### Results for single layers: ionisation energy and electron affinity

Below are ionisation energy and electron affinity for 11 single layers, as obtained from calculations with HSEsol in VASP. Prior to these calculations, all structures had been relaxed with r2SCAN.

```
crystal,ionisation energy (eV),electron affinity (eV)
PtSe2,6.204,4.293
CuF2,9.898,5.192
HfSe2,6.183,4.850
ZrSe2,6.232,4.997
BiSbTe2Se,5.593,4.538
CrAsS4,6.827,5.238
AlClO,8.900,1.450
WS2,6.175,3.897
ScCl3,9.145,3.731
HfS2,7.036,4.940
ZrS2,7.079,5.072
```

Sorting the entries by ionisation energy does not produce any clear trend in electron affinity.